**Table of density, mean nearest-neighbour distance, effective hole mass and effective electron mass for crystals that contain tin**

Here are 16 crystals that contain tin. The columns show density, mean nearest-neighbour distance, effective hole mass and effective electron mass. These are calculated values. The method is r2SCAN, and the program is the unnamed code.

```json
[
  {"crystal": "Zn2Cd3Sn3O8", "structure": "C2", "density (g/cm³)": 6.6, "mean nearest-neighbour distance (Å)": 2.05, "hole mass (mₑ)": 0.878, "electron mass (mₑ)": 0.91},
  {"crystal": "SnO2", "structure": "rutile", "density (g/cm³)": 6.9, "mean nearest-neighbour distance (Å)": 2.06, "hole mass (mₑ)": 1.422, "electron mass (mₑ)": 0.22},
  {"crystal": "SrCdSn2P4", "structure": "I-4", "density (g/cm³)": 4.2, "mean nearest-neighbour distance (Å)": 2.58, "hole mass (mₑ)": 0.257, "electron mass (mₑ)": 0.10},
  {"crystal": "SnC", "structure": "P6_3mc", "density (g/cm³)": 6.8, "mean nearest-neighbour distance (Å)": 2.18, "hole mass (mₑ)": 0.221, "electron mass (mₑ)": 0.09},
  {"crystal": "ZnSnO3", "structure": "R3c", "density (g/cm³)": 6.9, "mean nearest-neighbour distance (Å)": 2.00, "hole mass (mₑ)": 2.251, "electron mass (mₑ)": 0.22},
  {"crystal": "SnSiO3", "structure": "P2/c", "density (g/cm³)": 4.9, "mean nearest-neighbour distance (Å)": 1.73, "hole mass (mₑ)": 1.254, "electron mass (mₑ)": 0.37},
  {"crystal": "HfCd2SnO6", "structure": "R3", "density (g/cm³)": 8.2, "mean nearest-neighbour distance (Å)": 2.08, "hole mass (mₑ)": 2.509, "electron mass (mₑ)": 0.29},
  {"crystal": "SiGeSn2O8", "structure": "C2/m", "density (g/cm³)": 6.3, "mean nearest-neighbour distance (Å)": 1.87, "hole mass (mₑ)": 1.445, "electron mass (mₑ)": 0.27},
  {"crystal": "Zn2Sn2AsP3", "structure": "C2", "density (g/cm³)": 4.8, "mean nearest-neighbour distance (Å)": 2.42, "hole mass (mₑ)": 0.184, "electron mass (mₑ)": 0.08},
  {"crystal": "ZrHf2Ti4SnO16", "structure": "C2", "density (g/cm³)": 6.6, "mean nearest-neighbour distance (Å)": 1.89, "hole mass (mₑ)": 2.280, "electron mass (mₑ)": 2.15},
  {"crystal": "SiSn2PbO8", "structure": "Cmmm", "density (g/cm³)": 7.3, "mean nearest-neighbour distance (Å)": 1.92, "hole mass (mₑ)": 1.700, "electron mass (mₑ)": 0.20},
  {"crystal": "Cs2Sn2O3", "structure": "R-3m", "density (g/cm³)": 5.0, "mean nearest-neighbour distance (Å)": 2.39, "hole mass (mₑ)": 0.266, "electron mass (mₑ)": 0.32},
  {"crystal": "Mg2SnSe3", "structure": "Immm", "density (g/cm³)": 4.8, "mean nearest-neighbour distance (Å)": 2.76, "hole mass (mₑ)": 0.219, "electron mass (mₑ)": 0.34},
  {"crystal": "HfSnO4", "structure": "P-3m1", "density (g/cm³)": 3.4, "mean nearest-neighbour distance (Å)": 1.93, "hole mass (mₑ)": 1.705, "electron mass (mₑ)": 0.50},
  {"crystal": "Si2SnC", "structure": "Pmn2_1", "density (g/cm³)": 4.3, "mean nearest-neighbour distance (Å)": 2.07, "hole mass (mₑ)": 0.235, "electron mass (mₑ)": 0.31},
  {"crystal": "BeAg2SnS4", "structure": "I-4", "density (g/cm³)": 4.6, "mean nearest-neighbour distance (Å)": 2.27, "hole mass (mₑ)": 0.636, "electron mass (mₑ)": 0.21}
]
```

The effective hole mass tends to go against the mean nearest-neighbour distance. Crystals whose mean nearest-neighbour distance is larger mostly have an effective hole mass that is smaller. Not every pair fits. HfCd2SnO6 has the larger mean nearest-neighbour distance, 2.08 Å compared with 1.73 Å for SnSiO3. Its effective hole mass, 2.509 mₑ, is larger than the 1.254 mₑ of SnSiO3. Compare SnO2 with Si2SnC. The mean nearest-neighbour distance is almost equal, 2.06 Å against 2.07 Å. The effective hole mass is not: 1.422 mₑ against 0.235 mₑ. The top value of the mean nearest-neighbour distance belongs to Mg2SnSe3: 2.76 Å. The bottom value belongs to SnSiO3: 1.73 Å.